Calculated formation energy and volume per atom for a set of crystals of space group Immm

I calculated the formation energy and volume per atom of 18 crystals of space group Immm with PET-OMat-S in UPET. The results are in the table. The mean atomic mass in the table is not a calculated result. It follows from the formula.

```
crystal    mean atomic mass (u)  formation energy (eV/atom)  volume per atom (Å³)
ZrHf4N5                    87.5                       −1.81                  11.7
Ti2NbN3                    38.4                       −1.50                  10.1
ScAl2N3                    23.5                       −1.41                   9.6
ZrMo2N3                    54.2                       −0.73                  11.0
Al2Se3                     58.2                       −0.70                  21.8
Y2Ni2Ge                    73.6                       −0.63                  18.4
Y2AlNi2                    64.4                       −0.56                  18.8
Co4NiSi10                  38.4                       −0.44                  12.8
Sn3Se2S                    91.0                       −0.43                  26.8
SnPb2TeS2                 120.8                       −0.43                  29.0
Zn3Se2S                    64.4                       −0.43                  18.5
TiTaSi2                    71.2                       −0.39                  15.3
In2Pd                     112.0                       −0.27                  20.4
Ge2SnSe3                   83.5                       −0.27                  24.4
CoNi2Ge6                   68.0                       −0.17                  15.3
Fe3Co                      56.6                       −0.04                  11.5
AlIn5As6                   87.6                        0.09                  24.5
NiRu3                      90.5                        0.32                  13.3
```

- As a tendency, a larger volume per atom goes with a higher mean atomic mass.
- Al2Se3 and ZrHf4N5 go against this. The volume per atom of Al2Se3 is larger (21.8 Å³ against 11.7 Å³), but its mean atomic mass is lower (58.2 u against 87.5 u).
- For the 3 crystals that contain tin, the volume per atom averages 26.7 Å³. The remaining crystals average 15.5 Å³.